Calculated elastic constant C13 and bulk modulus of crystals of space group R-3m

For each of 14 crystals of space group R-3m, we calculated the elastic constant C13 and bulk modulus with PET-OMat-S, using UPET, and the results are collected in the table below.

| crystal | C13 (GPa) | bulk modulus (GPa) |
|---|---|---|
| Nb2W3Mo3 | 192.7 | 249.0 |
| CoNi2Cu | 99.6 | 181.2 |
| Sc4GaN5 | 89.7 | 197.5 |
| NiCu2Ag | 87.3 | 136.3 |
| Al4CoNi | 82.0 | 110.6 |
| Sc2BiP | 61.6 | 73.8 |
| CdPb3S4 | 43.4 | 55.6 |
| Ge2TeSe | 39.4 | 51.9 |
| FeNi2Bi3S8 | 38.9 | 57.1 |
| La2BiSb | 38.0 | 47.6 |
| Pb5Se3S2 | 37.2 | 47.0 |
| Ge8Te4SeS3 | 33.5 | 43.9 |
| NaAgCl2 | 24.5 | 31.9 |
| K4SnP2 | 7.1 | 12.8 |

The elastic constant C13 ranges from 7.1 GPa for K4SnP2 up to 192.7 GPa for Nb2W3Mo3. The bulk modulus follows the elastic constant C13 fairly well here. In most pairs of crystals, the one with the higher elastic constant C13 also has the higher bulk modulus. One exception is worth pointing out: CoNi2Cu has a higher elastic constant C13 than Sc4GaN5 (99.6 GPa against 89.7 GPa), but its bulk modulus is lower, 181.2 GPa compared with 197.5 GPa.